In this round I calculated minimum optical phonon frequency and Young's modulus for 8 crystals of space group Cm using MACE with MACE-MPA-0+D3(BJ), and I list the values here.

| crystal | min. optical phonon at Γ (cm⁻¹) | Young's modulus (GPa) |
|---|---|---|
| Y2Sc3AlN6 | 126.9 | 288 |
| Sc2SiSnO7 | 69.7 | 124 |
| Mo3Se2S4 | 109.9 | 120 |
| HfTi2Pb3O9 | 30.9 | 82 |
| Zn5Te3Se2 | 44.9 | 58 |
| Ga4TeSeS2 | 59.7 | 49 |
| Ga5InTe5Se | 35.0 | 39 |
| Ga2TeSe | 40.5 | 38 |

I see a general tendency for a higher minimum optical phonon frequency to go with a higher Young's modulus. I note an exception in Ga4TeSeS2 compared with HfTi2Pb3O9: its minimum optical phonon frequency is higher (59.7 cm⁻¹ versus 30.9 cm⁻¹), while its Young's modulus is lower (49 GPa versus 82 GPa). I split the table: the mean Young's modulus is 46 GPa for the 4 crystals that contain tellurium and 154 GPa for the remaining ones.